### Table of point defects in crystals that contain carbon with distance to the site's neighbours and maximum gap near the Fermi level

What follows is a table of 8 point defects in crystals that contain carbon. The distance to the site's neighbours and maximum gap near the Fermi level in it were calculated at the PBEsol level with VASP 6.6.1.

| crystal | crystal structure | defect | mean distance to neighbours (Å) | max. gap near the Fermi level (eV) |
|---|---|---|---|---|
| GeC3O8 | C2 | Ga-doped, cell of 24 atoms | 1.821 | 4.2 |
| C | P6_3/mmc | P-doped, cell of 48 atoms | 1.712 | 2.5 |
| AlAuC2N4 | C2/m | 25% B | 1.342 | 2.0 |
| SiC | zinc blende | Bi-doped, cell of 32 atoms | 2.161 | 1.3 |
| Ti2Si3C5 | R3m | 16.7% In | 2.201 | 1.1 |
| ZrSiC2 | R3m | Nb-doped, cell of 28 atoms | 2.046 | 1.1 |
| Si4SnC5 | R3m | P-doped, cell of 40 atoms | 2.192 | 0.9 |
| Na2PdC2 | P-3m1 | Ca-doped, −1.2% biaxial strain in the (0001) plane, cell of 30 atoms | 2.546 | 0.7 |

Of all the entries, Ca-doped Na2PdC2 has the smallest maximum gap near the Fermi level (0.7 eV), while Ga-doped GeC3O8 has the largest (4.2 eV). As a rough rule, crystals with a larger maximum gap near the Fermi level here tend to have a smaller distance to the site's neighbours, though not in every case. Ga-doped GeC3O8 and AlAuC2N4 with 25% B go against the trend. The maximum gap near the Fermi level is larger for Ga-doped GeC3O8 (4.2 eV versus 2.0 eV), but the distance to the site's neighbours of Ga-doped GeC3O8 (1.821 Å) is larger than that of AlAuC2N4 with 25% B (1.342 Å).